# Data for crystals of space group P6_3mc: band gap and lattice parameter a

Values of band gap and lattice parameter a are given for 14 crystals of space group P6_3mc. They were obtained from WC calculations run in GPAW. Mean atomic mass: computed from the formula, independent of the calculations.

| crystal | mean atomic mass (u) | band gap (eV) | a (Å) |
|---|---|---|---|
| KHgSb | 120 | 0.00 | 4.821 |
| CdHgS2 | 94 | 0.16 | 4.148 |
| LiZnSb | 65 | 0.34 | 4.399 |
| HgPbTe2 | 166 | 0.36 | 4.588 |
| ZnHgS2 | 83 | 0.36 | 3.949 |
| KSnAs | 78 | 0.40 | 4.103 |
| MgHgS2 | 72 | 0.74 | 4.097 |
| BeHgS2 | 68 | 0.75 | 3.722 |
| LiBeSb | 46 | 0.83 | 4.149 |
| SnC | 65 | 0.85 | 3.554 |
| LiMgSb | 51 | 0.97 | 4.655 |
| CdZnS2 | 60 | 1.25 | 3.932 |
| ZnS | 49 | 2.07 | 3.787 |
| SiC | 20 | 2.14 | 3.082 |

Extremes of band gap: maximum 2.14 eV (SiC), minimum 0.00 eV (KHgSb). Crystals with a larger band gap tend to have a lower mean atomic mass. A deviation: KSnAs has band gap 0.40 eV and mean atomic mass 78 u, while LiZnSb has band gap 0.34 eV and mean atomic mass 65 u. Although the band gap of KSnAs is larger, its mean atomic mass is higher. Averaged over the 6 crystals that contain mercury, the band gap is 0.40 eV. The average over the others is 1.11 eV.

Compared with measurement, band gaps from WC are usually too small.